The table below gives surface energy, density of states near the Fermi level, work function and mean nearest-neighbour distance for 9 films with (11-20) faces. All values were obtained from PBE calculations carried out in SIESTA.

| crystal | crystal structure | film | surface energy (J/m²) | DOS within 0.2 eV of the Fermi level (states/eV per atom) | work function (eV) | mean nearest-neighbour distance (Å) |
|---|---|---|---|---|---|---|
| Ti2O(11-20) | CdI2 type | 4.5 Å | 2.3 | 1.040 | 2.6 | 1.998 |
| Sc2Te2Se(11-20) | P-6m2 | 6.5 Å | 0.6 | 0.391 | 4.1 | 2.728 |
| NiPdTeSe(11-20) | P3m1 | 5.9 Å | 0.5 | 0.602 | 4.8 | 2.501 |
| Ti4C3N(11-20) | R-3m | 7.6 Å | 3.5 | 0.333 | 3.5 | 2.084 |
| NiCuRu2(11-20) | R-3m | 7.8 Å | 2.6 | 1.588 | 4.2 | 2.510 |
| AlCoNi(11-20) | P3m1 | 6.5 Å | 2.0 | 1.112 | 4.1 | 2.404 |
| SrLa(11-20) | WC type | 5.8 Å | 0.7 | 1.696 | 1.5 | 3.713 |
| Na6SiTe(11-20) | P-6m2 | 13.3 Å | 0.3 | 0.333 | 2.2 | 3.013 |
| AlAg(11-20) | R-3m | 5.9 Å | 0.9 | 0.308 | 3.8 | 2.694 |

The surface energy ranges from 0.3 J/m² for Na6SiTe(11-20) to 3.5 J/m² for Ti4C3N(11-20). A higher surface energy is mostly accompanied by a smaller mean nearest-neighbour distance in this set, though not in every case.

NiCuRu2(11-20) runs against this trend. Its surface energy is higher than that of AlCoNi(11-20) (2.6 J/m² against 2.0 J/m²), yet its mean nearest-neighbour distance is larger (2.510 Å against 2.404 Å). Taking only the 3 crystals that contain tellurium, the mean surface energy comes to 0.5 J/m². Over all other entries it is 2.0 J/m².